The table below lists formation energy and lattice parameter a for 15 crystals of space group P-6m2 that contain selenium, all calculated at the r2SCAN+D3(BJ) level with VASP.

```
crystal,formation energy (eV/atom),a (Å)
HgSnTeSe,-0.04,4.448
GeSnTeSe,-0.14,3.903
NaGaTeSe,-0.25,4.110
GaHgSeS,-0.29,4.060
NbGaTe2Se2,-0.31,3.654
GaTlTeSe,-0.33,4.101
NbAlTe2Se2,-0.47,3.642
TiWTe2Se2,-0.57,3.465
Mo2TeSe3,-0.62,3.358
GaSe,-0.68,3.753
NbMoSe4,-0.85,3.380
TiWSe4,-0.87,3.381
TiMoSe4,-0.94,3.386
NbMoSe2S2,-1.01,3.318
TiWSe2S2,-1.02,3.315
```

As a rule, a larger lattice parameter a goes along with a higher formation energy in this table. For TiMoSe4 and Mo2TeSe3, things go the other way: TiMoSe4 leads in lattice parameter a with 3.386 Å against 3.358 Å, but its formation energy is lower, at -0.94 eV/atom compared with -0.62 eV/atom. GaTlTeSe and GeSnTeSe also go against the tendency. Although the lattice parameter a of GaTlTeSe is larger (4.101 Å against 3.903 Å), its formation energy of -0.33 eV/atom is lower than the -0.14 eV/atom found for GeSnTeSe. Although Mo2TeSe3 and TiWSe2S2 have nearly the same lattice parameter a (3.358 Å and 3.315 Å), their formation energies differ clearly, at -0.62 eV/atom and -1.02 eV/atom. Ranked by lattice parameter a, HgSnTeSe stands at the top with 4.448 Å and TiWSe2S2 at the bottom with 3.315 Å. For the rest of the table the mean lattice parameter a is 3.803 Å, whereas the 4 crystals that contain molybdenum average 3.361 Å. Whether each of these crystals can actually be made is not shown by such calculations. Some of them exist only on paper.